Computed values for crystals that contain silver: density and mean nearest-neighbour distance

The table lists the density and mean nearest-neighbour distance of 14 crystals that contain silver. The values were calculated with MACE-MPA-0 in MACE. The column for mean atomic mass is taken from the formula of each crystal. It is not a calculated result. The calculations say nothing about whether every crystal here can be made. Some have so far been described only on paper.

| crystal | density (g/cm³) | mean nearest-neighbour distance (Å) | mean atomic mass (u) |
|---|---|---|---|
| Cu2Ag3AuSn2 (Amm2) | 10.231 | 2.798 | 110.64 |
| InAgO2 (R3m) | 7.168 | 2.204 | 63.67 |
| Ag2Au4Pd3Sb3 (P3m1) | 10.133 | 2.711 | 140.68 |
| Ag2Se (antifluorite) | 7.349 | 2.786 | 98.24 |
| Ag2PdSn (Pmm2) | 10.030 | 2.879 | 110.22 |
| Li4ZnAg2Ge (R3m) | 5.060 | 2.684 | 47.69 |
| CrAgS2 (R3m) | 4.955 | 2.426 | 56.00 |
| LiAlAg2 (Heusler) | 6.519 | 2.744 | 62.42 |
| AlCuAg (Imm2) | 7.458 | 2.614 | 66.13 |
| Ag5PS4I2 (Amm2) | 5.124 | 2.406 | 79.36 |
| LaInAg2 (Heusler) | 8.114 | 3.148 | 117.37 |
| Ag5PS4ICl (Pm) | 4.969 | 2.382 | 71.74 |
| TaAg3 (Fm-3m) | 11.894 | 2.839 | 126.14 |
| Ga2Ag2Se3S (C2) | 5.203 | 2.442 | 78.02 |

Of the crystals in the table, LaInAg2 has the largest mean nearest-neighbour distance, at 3.148 Å. InAgO2 has the smallest, at 2.204 Å. The density and the mean nearest-neighbour distance tend to rise together. A higher density usually goes with a larger mean nearest-neighbour distance.

Compare InAgO2 and Li4ZnAg2Ge. The density is 7.168 g/cm³ for InAgO2 and 5.060 g/cm³ for Li4ZnAg2Ge. The mean nearest-neighbour distance is 2.204 Å for InAgO2 and 2.684 Å for Li4ZnAg2Ge. So InAgO2 has the higher density but the smaller mean nearest-neighbour distance. Cu2Ag3AuSn2 is another exception. Its density of 10.231 g/cm³ is higher than that of LaInAg2 (8.114 g/cm³), yet its mean nearest-neighbour distance of 2.798 Å is smaller than the 3.148 Å of LaInAg2.